Table of maximum gap near the Fermi level and substitution energy for arsenic-doped crystals

The maximum gap near the Fermi level and substitution energy below were calculated for 10 arsenic-doped crystals with PBEsol, using GPAW 26.7.0.

```
crystal     crystal structure                                                             defect  max. gap near the Fermi level (eV)  substitution energy (eV)
Mg4ZnO5                  C2/m                                         As-doped, cell of 30 atoms                                 1.6                     9.405
NaInS2                   R-3m                                         As-doped, cell of 28 atoms                                 1.3                     2.699
Nb2W2MoS10                  –                                  As-doped, sheet, cell of 30 atoms                                 1.4                     2.231
ZnCd5SeS5                  P2                                         As-doped, cell of 24 atoms                                 0.5                     2.088
VTl3Se4                 I-43m                                         As-doped, cell of 32 atoms                                 1.1                     2.023
PtS                  P4_2/mmc  As-doped, −1% biaxial strain in the (001) plane, cell of 32 atoms                                 0.4                     1.297
SiGe3                     R3m                                         As-doped, cell of 28 atoms                                 0.3                     0.528
Si2Ge                    P3m1                                         As-doped, cell of 54 atoms                                 0.4                     0.427
Ca3SbN                  Pm-3m                                         As-doped, cell of 35 atoms                                 0.4                     0.135
Si5Ge2SnC4                 R3                                         As-doped, cell of 24 atoms                                 0.3                    -0.294
```

Where the substitution energy is higher, the maximum gap near the Fermi level is usually larger too. Compare As-doped SiGe3 and As-doped Ca3SbN: the substitution energy of As-doped SiGe3 is higher (0.528 eV against 0.135 eV), but its maximum gap near the Fermi level is smaller (0.3 eV against 0.4 eV). At 9.405 eV, the substitution energy of As-doped Mg4ZnO5 is the highest in the table. At -0.294 eV, that of As-doped Si5Ge2SnC4 is the lowest. Averaged over the 3 crystals that contain germanium, the substitution energy is 0.220 eV. For the others it is 2.840 eV. Defect energies are for neutral defects, with atoms exchanged with the pure elements.